Point defects in crystals that contain oxygen and their calculated maximum gap near the Fermi level and maximum atomic spin moment

The maximum gap near the Fermi level and maximum atomic spin moment of 8 point defects in crystals that contain oxygen were calculated with LAK, using VASP, and are collected in the table. Structural relaxation preceded the calculations and was carried out with PBE.

| crystal | crystal structure | defect | max. gap near the Fermi level (eV) | max. spin moment of an atom (μB) |
|---|---|---|---|---|
| LiBiO3 | R-3c | 16.7% N | 2.137 | 0.75 |
| LaNbO4 | I4_1/a | Sn-doped, cell of 24 atoms | 4.519 | 0.12 |
| SiO2 | C2 | H-doped, cell of 24 atoms | 3.719 | 0.21 |
| TaNbO5 | C2/m | O vacancy (site 3 of 4), cell of 27 atoms | 3.518 | 0.55 |
| LiTaNbAgO6 | C2 | Nb interstitial, cell of 31 atoms | 1.270 | 0.65 |
| Al3GaO6 | Cm | Al vacancy (site 1 of 3), cell of 29 atoms | 3.196 | 0.73 |
| Sr2TaAlO6 | Fm-3m | Al-on-Ta antisite, cell of 40 atoms | 4.086 | 0.21 |
| Al4SiO8 | C2/m | 6.25% N | 3.602 | 0.53 |

The maximum gap near the Fermi level ranges from 1.270 eV for the Nb interstitial in LiTaNbAgO6 to 4.519 eV for Sn-doped LaNbO4. In most cases, the maximum gap near the Fermi level is smaller where the maximum atomic spin moment is larger. Comparing LiBiO3 with 16.7% N with the Nb interstitial in LiTaNbAgO6 gives a counterexample. The maximum atomic spin moment of LiBiO3 with 16.7% N (0.75 μB) exceeds that of the Nb interstitial in LiTaNbAgO6 (0.65 μB), while the maximum gap near the Fermi level of LiBiO3 with 16.7% N (2.137 eV) is larger than that of the Nb interstitial in LiTaNbAgO6 (1.270 eV).